**Data for single layers: electron affinity, band gap and ionisation energy**

This table contains calculated electron affinity, band gap and ionisation energy for 14 single layers. Method: PBE+D3. Code: Quantum ESPRESSO 7.5.

```
crystal,electron affinity (eV),band gap (eV),ionisation energy (eV)
MgCl2,2.252,6.0,8.27
CdCl2,4.083,3.9,8.02
CdGeCl6,5.196,2.5,7.73
HgGeCl6,5.191,2.4,7.55
CdBr2,3.938,3.2,7.19
In2S3,5.760,1.1,6.87
SnS2,5.226,1.6,6.78
BN,1.209,4.6,5.82
GeS2,4.249,1.4,5.65
AlB3N4,1.525,4.1,5.58
InTe,3.960,1.5,5.42
Al3BN4,2.397,3.0,5.35
AlN,2.409,2.9,5.32
AlBN2,1.959,3.3,5.29
```

Crystals with a larger electron affinity tend to have a smaller band gap. A deviation: CdCl2 has electron affinity 4.083 eV and band gap 3.9 eV, while Al3BN4 has electron affinity 2.397 eV and band gap 3.0 eV. Although the electron affinity of CdCl2 is larger, its band gap is larger. The electron affinity is largest for In2S3 and smallest for BN, at 5.760 eV and 1.209 eV respectively. Crystals that contain nitrogen (5 in the table) average 1.900 eV in electron affinity, against 4.428 eV for the others.